For 10 crystals of space group C2/m, the formation energies were calculated with r2SCAN in GPAW 26.7.0 and collected in the table below. Unlike the other columns, the mean atomic mass came directly from the formula of each crystal.

| crystal | mean atomic mass (u) | formation energy (eV/atom) |
|---|---|---|
| Ba2PbBiO6 | 79 | -1.9563 |
| Zr5Hf2N7 | 65 | -1.9394 |
| ZrHfTiN3 | 60 | -1.8247 |
| ScBN2 | 21 | -1.2567 |
| Mg3Te2Se | 68 | -1.1171 |
| Hf6TaNbC8 | 90 | -1.0514 |
| ZrPtSn2Te8 | 129 | -0.3833 |
| NbWGe4 | 95 | -0.0925 |
| CuAg | 86 | 0.1008 |
| GeSn | 96 | 0.2514 |

A higher formation energy tended to go with a higher mean atomic mass in this table. ScBN2 and Ba2PbBiO6 did not fit this. The formation energy of ScBN2 was higher (-1.2567 eV/atom against -1.9563 eV/atom), but its mean atomic mass, 21 u, was lower than the 79 u of Ba2PbBiO6.

Another exception was found for CuAg, which had a higher formation energy than ZrPtSn2Te8 (0.1008 eV/atom and -0.3833 eV/atom) but a mean atomic mass that was lower (86 u and 129 u). GeSn came out with the highest formation energy (0.2514 eV/atom), while Ba2PbBiO6 had the lowest (-1.9563 eV/atom).